# Density and volume per atom of crystals that contain boron

Here we look at 8 crystals that contain boron. Their density and volume per atom were calculated with CHGNet 0.3.0, using the chgnet package, and are given in the table. The mean atomic mass in the table is not a calculated result, since it follows directly from the formula.

| crystal | density (g/cm³) | volume per atom (Å³) | mean atomic mass (u) |
|---|---|---|---|
| AlGaB4N6 (Pm) | 4.116 | 7.5 | 18.67 |
| Al3BN4 (P3m1) | 3.239 | 9.5 | 18.47 |
| B2SbAs (Pm) | 5.590 | 16.2 | 54.58 |
| AlB5N6 (R3) | 3.434 | 6.7 | 13.76 |
| Mn2AlB2 (Cmmm) | 5.681 | 9.3 | 31.70 |
| MgB2 (P6/mmm) | 2.645 | 9.6 | 15.31 |
| Mn5B2 (C2/c) | 7.540 | 9.3 | 42.33 |
| NiPd2B3 (Cmcm) | 8.469 | 9.9 | 50.66 |

The highest density we found belongs to NiPd2B3, at 8.469 g/cm³. The lowest belongs to MgB2, at 2.645 g/cm³. In general, the density and the mean atomic mass go up together, although not in every case. One case that goes against this is Mn5B2 compared with B2SbAs. With a density of 7.540 g/cm³ against 5.590 g/cm³, Mn5B2 has the higher density, but its mean atomic mass of 42.33 u is lower than the 54.58 u of B2SbAs. B2SbAs has heavier atoms than Mn5B2 but still the lower density. The reason is the volume per atom: 16.2 Å³ for B2SbAs compared with 9.3 Å³ for Mn5B2. The density is almost the same for B2SbAs (5.590 g/cm³) and Mn2AlB2 (5.681 g/cm³), while the mean atomic mass differs clearly: 54.58 u against 31.70 u.